**Computed band gaps for crystals that contain barium**

For 11 crystals that contain barium, band gaps were calculated with HSE06@PBE, using GPAW. The results are tabulated below. Geometry came from a prior PBEsol relaxation. The mean atomic mass column comes from the chemical formula, not from the calculations.

| crystal | mean atomic mass (u) | band gap (eV) |
|---|---|---|
| BaCaF4 (R-3m) | 42.2 | 8.6 |
| Ba3SrSi4N8 (Cm) | 45.3 | 4.2 |
| BaGeO3 (P6_3/mmc) | 51.6 | 5.5 |
| Ba2ZnMoO6 (Fm-3m) | 53.2 | 4.1 |
| BaC2 (C2/m) | 53.8 | 3.1 |
| BaF2 (fluorite) | 58.4 | 8.9 |
| BaLi4Se2I2 (P4/mmm) | 64.1 | 2.3 |
| BaSnS2 (P2_1/c) | 80.0 | 2.3 |
| Ba2CdHgO4 (Pmn2_1) | 81.5 | 1.7 |
| Ba3B2As4 (P2_12_12_1) | 81.5 | 1.9 |
| BaHI (P4/nmm) | 88.4 | 3.4 |

Band gap ranges from 1.7 eV for Ba2CdHgO4 to 8.9 eV for BaF2. As a rule, the mean atomic mass is lower in crystals whose band gap is larger. Compare BaF2 and Ba3SrSi4N8: band gap is 8.9 eV and 4.2 eV, mean atomic mass is 58.4 u and 45.3 u. So BaF2 has the larger band gap but the higher mean atomic mass. The same break in the trend shows for BaHI and BaLi4Se2I2. The band gap of BaHI is larger, 3.4 eV against 2.3 eV, while its mean atomic mass (88.4 u) is higher than that of BaLi4Se2I2 (64.1 u).